## Computed density and volume per atom of crystals of space group C2/m that contain carbon

Recorded below are the density and volume per atom of 7 crystals of space group C2/m that contain carbon. Every value was calculated with vdW-DF-cx using SIESTA.

| crystal | density (g/cm³) | volume per atom (Å³) |
|---|---|---|
| Hf4CN3 | 13.518 | 11.79 |
| TiTa4WC6 | 13.200 | 10.77 |
| HfTaMoC3 | 12.173 | 11.17 |
| ZrTa2C3 | 11.707 | 11.56 |
| Zr2Hf2CN3 | 10.276 | 11.99 |
| YCBr | 4.721 | 21.20 |
| GeSiC2 | 4.239 | 12.22 |

Of the crystals in the table, Hf4CN3 has the highest density, at 13.518 g/cm³, and GeSiC2 the lowest, at 4.239 g/cm³. On the whole, the volume per atom is smaller where the density is higher. A departure from this is found for Hf4CN3 and HfTaMoC3. Although the density of Hf4CN3 is higher (13.518 g/cm³ versus 12.173 g/cm³), its volume per atom is larger (11.79 Å³ versus 11.17 Å³). Density is mean atomic mass over volume per atom, so the heavier atoms of Hf4CN3 (96.00 u against 81.90 u for HfTaMoC3) account for its higher density, even though its volume per atom is larger. Averaged over the 3 crystals that contain tantalum, the density is 12.360 g/cm³, against 8.188 g/cm³ for the others.